We report here the c-axis Drude plasma energy, product of resistivity and mean free path and Fermi velocity of 9 crystals of two elements, as calculated at the vdW-DF-cx level in SIESTA 5.4.2.

| crystal | structure | c-axis Drude plasma energy (eV) | resistivity × mean free path (×10⁻¹⁶ Ω m²) | mean Fermi velocity (×10⁵ m/s) |
|---|---|---|---|---|
| NbS2 | R3m | 1.833 | 14.60 | 2.44 |
| TaS2 | R3m | 0.656 | 16.17 | 2.75 |
| CuIr | P4/mmm | 6.139 | 4.39 | 3.37 |
| TiAl | P4/mmm | 4.517 | 8.81 | 3.70 |
| LaI2 | I4/mmm | 0.909 | 37.08 | 4.46 |
| BiI2 | I4/mmm | 2.996 | 18.02 | 5.39 |
| SbI2 | I4/mmm | 2.959 | 18.04 | 5.47 |
| PtTe2 | CdI2 type | 4.446 | 16.21 | 5.91 |
| NbIr | P4/mmm | 7.818 | 5.75 | 6.27 |

Values of the c-axis Drude plasma energy range from 0.656 eV for TaS2 to 7.818 eV for NbIr. A larger product of resistivity and mean free path is, on the whole, accompanied by a lower c-axis Drude plasma energy. The comparison of SbI2 with TaS2 runs counter to this trend. Although SbI2 has the larger product of resistivity and mean free path of the two (18.04 ×10⁻¹⁶ Ω m² against 16.17 ×10⁻¹⁶ Ω m²), its c-axis Drude plasma energy is higher (2.959 eV against 0.656 eV). TaS2 and PtTe2 have almost the same product of resistivity and mean free path (16.17 ×10⁻¹⁶ Ω m² and 16.21 ×10⁻¹⁶ Ω m²) but clearly different values of the c-axis Drude plasma energy (0.656 eV and 4.446 eV).